## Table of crystals that contain selenium with density, formation energy and volume per atom

We tabulate the density, formation energy and volume per atom for 14 crystals that contain selenium. Every entry was calculated. The method is PBE+D3(BJ), and the program is GPAW.

| crystal | structure | density (g/cm³) | formation energy (eV/atom) | volume per atom (Å³) |
|---|---|---|---|---|
| In4SeS3 | P-6m2 | 4.90 | −0.5734 | 26.87 |
| Hf2TaSe2S4 | P-3m1 | 7.11 | −1.3595 | 21.38 |
| W2TeSe3 | P-3m1 | 9.74 | −0.4220 | 20.81 |
| HfSn2Se4S2 | Cm | 6.02 | −0.7170 | 24.40 |
| In8Te3Se3S2 | P3m1 | 5.46 | −0.4098 | 30.48 |
| Ga4Te3SeS2 | Cm | 5.69 | −0.2787 | 23.49 |
| ZrHf2NbSe8 | P-3m1 | 6.97 | −1.1903 | 23.27 |
| Nb2W2Se7S | P3m1 | 7.85 | −0.7390 | 20.08 |
| VTeSe | P-3m1 | 6.57 | −0.4892 | 21.69 |
| MgZnSe2 | P3m1 | 4.25 | −0.9291 | 24.21 |
| SiSn3Se8 | P-3m1 | 5.79 | −0.3331 | 24.30 |
| In3Sb3Te8Se | Cm | 6.66 | −0.2061 | 30.06 |
| ZnHgSe2 | P3m1 | 6.81 | −0.3890 | 25.86 |
| HfTaSe2S2 | Pm | 7.64 | −1.2226 | 21.07 |

The density mostly falls as the volume per atom grows. A few crystals may break this pattern. An exception: In3Sb3Te8Se has a volume per atom of 30.06 Å³, above the 24.21 Å³ of MgZnSe2. Its density, 6.66 g/cm³, is higher than the 4.25 g/cm³ of MgZnSe2. The volume per atom of In3Sb3Te8Se is larger than that of MgZnSe2. Yet In3Sb3Te8Se is the denser of the two. Its atoms are heavier on average, with 120.63 u against 61.91 u. Density is the mean atomic mass over the volume per atom. So the heavier atoms explain the result. ZnHgSe2 and Ga4Te3SeS2 are also an exception. ZnHgSe2 has the larger volume per atom, with 25.86 Å³ against 23.49 Å³. Yet its density is higher, with 6.81 g/cm³ against 5.69 g/cm³. Compare ZnHgSe2 with Ga4Te3SeS2. The atoms of ZnHgSe2 have a mean mass of 105.98 u. Those of Ga4Te3SeS2 have 80.48 u. This difference more than makes up for the larger volume per atom of ZnHgSe2. It is the reason ZnHgSe2 is denser. The density ranges from 4.25 g/cm³ to 9.74 g/cm³. The low end is MgZnSe2. The high end is W2TeSe3.